## Results for crystals of space group P3m1: mean nearest-neighbour distance, minimum optical phonon frequency and formation energy

Runs in VASP 6.6.1 with SCAN gave the mean nearest-neighbour distance, minimum optical phonon frequency and formation energy of the 6 crystals of space group P3m1 listed in the table.

| crystal | mean nearest-neighbour distance (Å) | min. optical phonon at Γ (cm⁻¹) | formation energy (eV/atom) |
|---|---|---|---|
| YAlO3 | 1.95 | 149.4 | −3.363 |
| LuYO3 | 2.24 | 139.3 | −3.876 |
| InBPN | 1.82 | 94.9 | −0.248 |
| AlGaSbAs | 2.52 | 72.2 | −0.251 |
| Al3SbAs2 | 2.49 | 54.2 | −0.430 |
| Ag2PbAsI | 2.73 | −47.4 | −0.153 |

The table showed a tendency for the minimum optical phonon frequency to be lower in crystals whose mean nearest-neighbour distance was larger. Against this tendency, the minimum optical phonon frequency of YAlO3 (149.4 cm⁻¹) was higher than that of InBPN (94.9 cm⁻¹), even though YAlO3 had the larger mean nearest-neighbour distance (1.95 Å against 1.82 Å). The minimum optical phonon frequency ranged from −47.4 cm⁻¹ for Ag2PbAsI up to 149.4 cm⁻¹ for YAlO3.

A negative frequency in the phonon table stood for an imaginary frequency, which meant that the structure was not stable in this form.